## Calculated change in volume per atom and density of states near the Fermi level across point defects in crystals that contain titanium

Calculations with PBEsol in the unnamed code supplied the change in volume per atom and density of states near the Fermi level shown here for 9 point defects in crystals that contain titanium.

| crystal | crystal structure | defect | change in volume (%) | DOS within 0.4 eV of the Fermi level (states/eV per atom) |
|---|---|---|---|---|
| ZrTiSi4 | Amm2 | Ge-doped, cell of 30 atoms | 0.5 | 0.3 |
| Zr2Ti2Si3Ge | Pm | Ga-doped, cell of 32 atoms | 0.5 | 0.4 |
| Ti2GaN | P6_3/mmc | Ge-doped, cell of 32 atoms | −0.2 | 0.4 |
| TiAl2 | I4_1/amd | Hg-doped, cell of 24 atoms | 1.2 | 0.5 |
| Ti4O5 | I4/m | Pb-doped, cell of 36 atoms | 5.1 | 0.5 |
| Ti2CuSb3 | P-4m2 | Sn-doped, cell of 24 atoms | 0.2 | 0.7 |
| Ti3Al5Co4 | Pm | Hf-doped, cell of 24 atoms | 1.7 | 0.8 |
| Ti2Cu | I4/mmm | Nb-doped, cell of 27 atoms | 0.4 | 0.9 |
| Ti2Sn | P6_3/mmc | 12.5% Sb | −0.1 | 1.0 |

Comparing density of states near the Fermi level with change in volume per atom across the entries reveals no clear pattern. Values of change in volume per atom range from −0.2 % for Ge-doped Ti2GaN up to 5.1 % for Pb-doped Ti4O5.